Computed defect formation energy and maximum gap near the Fermi level of selected point defects in crystals that contain oxygen

Listed here are 9 point defects in crystals that contain oxygen with their defect formation energy and maximum gap near the Fermi level. I obtained every value from PBEsol calculations run in VASP.

| crystal | crystal structure | defect | defect formation energy (eV) | max. gap near the Fermi level (eV) |
|---|---|---|---|---|
| Ba4Ti2PtO10 | Cmce | H interstitial, cell of 35 atoms | 0.7 | 0.58 |
| Sc2O3 | R-3c | O interstitial, cell of 41 atoms | 1.2 | 3.82 |
| Si2N2O | Cmc2_1 | O interstitial, cell of 31 atoms | 1.3 | 4.44 |
| MgZn5O6 | P3m1 | O interstitial, cell of 37 atoms | 1.5 | 0.75 |
| RbKSn2O3 | R-3m | Rb vacancy, +1% biaxial strain in the (0001) plane, cell of 27 atoms | 2.6 | 1.22 |
| Mg2ZnO3 | C2/m | Zn-on-Mg antisite, −1% biaxial strain in the (11-20) plane, cell of 24 atoms | 2.9 | 2.68 |
| La2Ti2O7 | Cmc2_1 | O vacancy (site 3 of 7), cell of 43 atoms | 5.5 | 2.62 |
| SrBi2O6 | P-31m | Bi vacancy, cell of 26 atoms | 8.5 | 0.41 |
| KTaO3 | cubic perovskite | Ta vacancy, cell of 34 atoms | 18.6 | 2.70 |

At the top end of maximum gap near the Fermi level is the O interstitial in Si2N2O with 4.44 eV. At the bottom end is the Bi vacancy in SrBi2O6 with 0.41 eV. For these crystals, maximum gap near the Fermi level and defect formation energy appear unrelated. With maximum gap near the Fermi level values of 2.68 eV and 2.70 eV, the Zn-on-Mg antisite in Mg2ZnO3 and the Ta vacancy in KTaO3 are almost equal in this respect, yet their defect formation energy differs clearly: 2.9 eV against 18.6 eV. I treat the defects as neutral and give their energies for atoms exchanged with the pure elements.